Calculated density of states near the Fermi level and lattice parameter a for crystals of space group P-6m2 that contain chlorine

For 6 crystals of space group P-6m2 that contain chlorine, the density of states near the Fermi level and lattice parameter a were calculated with PBE+D3(BJ) using GPAW, and the results are collected below.

| crystal | DOS within 0.2 eV of the Fermi level (states/eV per atom) | a (Å) |
|---|---|---|
| ScNbSb2Cl2 | 0.757 | 3.22 |
| ScNbP2Cl2 | 0.576 | 3.11 |
| WMoN2Cl2 | 0.708 | 2.98 |
| ScNbAs2Cl2 | 0.642 | 3.14 |
| TaFeP2Cl2 | 0.445 | 3.06 |
| SbAsP2Cl2 | 0.558 | 3.83 |

Of all the crystals listed, SbAsP2Cl2 comes out with the largest lattice parameter a (3.83 Å), while WMoN2Cl2 has the smallest (2.98 Å). Knowing the density of states near the Fermi level of a crystal in this table tells you little about its lattice parameter a. In the series ScNbP2Cl2 3.11 Å, ScNbAs2Cl2 3.14 Å, ScNbSb2Cl2 3.22 Å, only one element changes, moving down its group, and the lattice parameter a goes up at every step.